For 11 crystals that contain sulfur, I calculated band gaps with PBE+D4 in the unnamed plane-wave code, and the table collects them. Mean atomic masses are taken from the formulas rather than calculated.

```
crystal,structure,band gap (eV),mean atomic mass (u)
BeSO4,I-4,7.03,17.51
BeS,zinc blende,3.08,20.54
Na2S,antifluorite,2.52,26.01
MgS,rock salt,2.83,28.18
K2S,antifluorite,2.39,36.75
GeS2,I-42d,2.23,45.58
ZnS,rock salt,0.00,48.72
ZrS2,CdI2 type,0.83,51.78
MoS2,R3m,0.84,53.36
MoS2,P6_3/mmc,0.88,53.36
CuInS2,chalcopyrite,0.04,60.62
```

BeSO4 has the largest band gap here (7.03 eV), and ZnS the smallest (0.00 eV). By and large, the band gap is smaller for crystals whose mean atomic mass is higher. An exception shows up with MoS2 (R3m), whose mean atomic mass of 53.36 u is higher than that of ZnS (48.72 u). Its band gap, 0.84 eV, is nonetheless larger than the 0.00 eV of ZnS. With PBE+D4, calculated band gaps usually come out below the measured ones.